Below are the mean nearest-neighbour distance and formation energy of 12 crystals of space group Imma. None of these values is measured: each was calculated with PBEsol, using VASP.

```
crystal    mean nearest-neighbour distance (Å)  formation energy (eV/atom)
CuAgO4                                    1.93                        0.10
HfZnCd                                    2.80                       -0.03
WSe3                                      2.47                       -0.08
Pb2TeS                                    2.99                       -0.26
CaZn2                                     2.75                       -0.28
WS3                                       2.29                       -0.30
CoCu2S4                                   2.23                       -0.30
HfSnTe4                                   2.88                       -0.42
Sr2BiSb2P                                 2.81                       -0.53
Ca3SiS                                    2.74                       -1.02
Sr3SiO                                    2.65                       -1.39
Na2CrPdF7                                 2.03                       -2.26
```

At the top of the range for mean nearest-neighbour distance is Pb2TeS, with 2.99 Å. At the bottom is CuAgO4, with 1.93 Å. The mean nearest-neighbour distance and the formation energy do not appear to be related in any clear way for these crystals.